This table holds the minimum direct gaps that I calculated for 13 crystals with the zinc-blende structure. The calculations were done with AM05 in Elk. All structures used here had first been relaxed with PBE. The mean atomic mass is given by the formula and was not part of the calculations.

| crystal | minimum direct gap (eV) | mean atomic mass (u) |
|---|---|---|
| SiSn | 0.402 | 73.4 |
| SiC | 4.440 | 20.0 |
| MgTe | 2.327 | 76.0 |
| SiGe | 1.282 | 50.4 |
| BeTe | 3.624 | 68.3 |
| CdTe | 0.538 | 120.0 |
| BSb | 2.479 | 66.3 |
| InP | 0.429 | 72.9 |
| AlN | 3.982 | 20.5 |
| BAs | 3.209 | 42.9 |
| BP | 3.334 | 20.9 |
| BN | 8.716 | 12.4 |
| ZnTe | 1.060 | 96.5 |

The minimum direct gap and the mean atomic mass tend to move in opposite directions: a larger minimum direct gap usually comes with a lower mean atomic mass. An exception is MgTe: its minimum direct gap (2.327 eV) is larger than that of InP (0.429 eV), yet its mean atomic mass (76.0 u) is higher than that of InP (72.9 u). I separated the 4 crystals that contain boron from the rest. Their mean minimum direct gap is 4.434 eV, that of the rest 2.009 eV.